# Mean nearest-neighbour distance and density of crystals of space group Pmmm that contain carbon

This table gives calculated mean nearest-neighbour distance and density for 12 crystals of space group Pmmm that contain carbon. The calculations used SevenNet-l3i5 and were run in SevenNet. The mean atomic mass is not a calculated result. It follows from the formula. Keep in mind that some of these crystals have only been described on paper. The calculations do not tell us whether all of them can be made.

| crystal | mean nearest-neighbour distance (Å) | density (g/cm³) | mean atomic mass (u) |
|---|---|---|---|
| Cu3SeC | 2.109 | 6.667 | 56.3 |
| Hf4CN3 | 2.268 | 13.404 | 96.0 |
| Zr2TiVC4 | 2.246 | 5.927 | 41.2 |
| Nb2CN | 2.205 | 7.814 | 53.0 |
| In2Pt10SeC | 2.517 | 16.655 | 162.2 |
| Cd3CS | 2.410 | 5.947 | 76.3 |
| Zr3Ti3In2C2 | 2.359 | 6.505 | 67.1 |
| Cd3SeC | 2.443 | 6.337 | 85.6 |
| Cd3TeC | 2.483 | 6.611 | 95.4 |
| In2Pt10TeC | 2.534 | 16.428 | 165.7 |
| Ta3NbC4 | 2.235 | 12.562 | 85.5 |
| In2Pt10CS | 2.498 | 16.703 | 158.9 |

The mean atomic mass mostly goes up with the mean nearest-neighbour distance. Zr2TiVC4 and Cu3SeC are an exception. Zr2TiVC4 has a larger mean nearest-neighbour distance than Cu3SeC (2.246 Å and 2.109 Å), but a lower mean atomic mass (41.2 u and 56.3 u).